# Table of films that contain silicon with their mean nearest-neighbour distance and surface energy

Here are 11 films that contain silicon with their mean nearest-neighbour distance and surface energy. The values come from PET-OMat-S calculations run in UPET.

```json
[
  {"crystal": "Mg4SiGe(11-20)", "crystal structure": "R-3m", "film": "11.2 Å", "mean nearest-neighbour distance (Å)": 2.73, "surface energy (J/m²)": 0.77},
  {"crystal": "SrAuSi3(100)", "crystal structure": "I4mm", "film": "6.6 Å", "mean nearest-neighbour distance (Å)": 2.65, "surface energy (J/m²)": 0.67},
  {"crystal": "ZnSiSb2(11-20)", "crystal structure": "P3m1", "film": "8.6 Å", "mean nearest-neighbour distance (Å)": 2.58, "surface energy (J/m²)": 0.35},
  {"crystal": "PdPtSi4(11-20)", "crystal structure": "R-3m", "film": "8.7 Å", "mean nearest-neighbour distance (Å)": 2.50, "surface energy (J/m²)": 0.89},
  {"crystal": "TiPdSi2(010)", "crystal structure": "Pmc2_1", "film": "14.4 Å", "mean nearest-neighbour distance (Å)": 2.46, "surface energy (J/m²)": 1.28},
  {"crystal": "Ni3Si(111)", "crystal structure": "Cu3Au type", "film": "4.0 Å", "mean nearest-neighbour distance (Å)": 2.43, "surface energy (J/m²)": 1.83},
  {"crystal": "NdNi2Si2(100)", "crystal structure": "I4/mmm", "film": "4.0 Å", "mean nearest-neighbour distance (Å)": 2.38, "surface energy (J/m²)": 1.49},
  {"crystal": "CrFeCoSi(110)", "crystal structure": "F-43m", "film": "4.0 Å", "mean nearest-neighbour distance (Å)": 2.37, "surface energy (J/m²)": 2.07},
  {"crystal": "VCoSi(010)", "crystal structure": "Pnma", "film": "7.0 Å", "mean nearest-neighbour distance (Å)": 2.31, "surface energy (J/m²)": 2.84},
  {"crystal": "NbSiC2(11-20)", "crystal structure": "P3m1", "film": "4.8 Å", "mean nearest-neighbour distance (Å)": 1.91, "surface energy (J/m²)": 1.83},
  {"crystal": "Si3C(100)", "crystal structure": "Fmm2", "film": "8.5 Å", "mean nearest-neighbour distance (Å)": 1.88, "surface energy (J/m²)": 1.20}
]
```

Crystals with a higher surface energy mostly have a smaller mean nearest-neighbour distance, though not in every case. One exception is Ni3Si(111) compared with Si3C(100): the surface energy of Ni3Si(111) is higher (1.83 J/m² against 1.20 J/m²), but its mean nearest-neighbour distance is larger, at 2.43 Å against 1.88 Å. Mg4SiGe(11-20) also goes against the trend when compared with ZnSiSb2(11-20). Its surface energy is higher at 0.77 J/m² against 0.35 J/m², while its mean nearest-neighbour distance is larger at 2.73 Å against 2.58 Å.